This table covers 6 films with (001) faces. Their work function and maximum atomic spin moment were calculated with PBE using Quantum ESPRESSO. The geometries used here come from an earlier relaxation with PBEsol.

| crystal | crystal structure | film | work function (eV) | max. spin moment of an atom (μB) |
|---|---|---|---|---|
| NiCu(001) | P4/nmm | 21.1 Å | 4.6 | 0.5 |
| Sr2VO4(001) | I4/mmm | 6.3 Å | 1.7 | 0.6 |
| VO2(001) | P4_2/mnm | 7.0 Å | 4.7 | 0.7 |
| Ni(001) | fcc | 3.5 Å | 5.0 | 0.8 |
| CrFe2(001) | Fmmm | 17.8 Å | 4.7 | 2.2 |
| Fe(001) | fcc | 10.2 Å | 4.8 | 2.7 |

Crystals with a larger maximum atomic spin moment tend to have a larger work function as well. Sr2VO4(001) runs against this tendency: its maximum atomic spin moment of 0.6 μB is larger than that of NiCu(001) (0.5 μB), yet its work function, 1.7 eV, is smaller than the 4.6 eV of NiCu(001).